Data on mean nearest-neighbour distance, density and minimum direct gap for crystals that contain tantalum

This table gives the mean nearest-neighbour distance, density and minimum direct gap of 10 crystals that contain tantalum. Every value was computed with LDA using ABINIT.

```
crystal       structure  mean nearest-neighbour distance (Å)  density (g/cm³)  minimum direct gap (eV)
TaInPt     half-Heusler                                2.658           14.089                    0.996
TaRuSb     half-Heusler                                2.633           11.932                    1.781
Ta2PbO6           P-31m                                2.028            8.866                    3.018
TaGaPt     half-Heusler                                2.573           14.107                    0.952
TaRuAs     half-Heusler                                2.539           11.759                    1.093
TaRuBi     half-Heusler                                2.681           13.747                    0.972
Sr2TaAlO6         Fm-3m                                2.056            7.038                    3.704
TaRuP      half-Heusler                                2.491           10.919                    1.701
TaTlPt     half-Heusler                                2.681           16.238                    1.048
TaAlPt     half-Heusler                                2.582           12.628                    0.487
```

TaTlPt has the highest density in the table, at 16.238 g/cm³, and Sr2TaAlO6 the lowest, at 7.038 g/cm³. Sorting by density shows a tendency: the higher the density, the larger the mean nearest-neighbour distance, with some departures.

Consider TaGaPt and TaRuSb. Although the density of TaGaPt is higher (14.107 g/cm³ against 11.932 g/cm³), its mean nearest-neighbour distance is smaller: 2.573 Å against 2.633 Å. In TaAlPt 12.628 g/cm³, TaGaPt 14.107 g/cm³, TaInPt 14.089 g/cm³, TaTlPt 16.238 g/cm³, a single element moves down its group, and the density changes direction along the way.

Slightly smaller volumes than measured, and so slightly higher densities, are usual for LDA.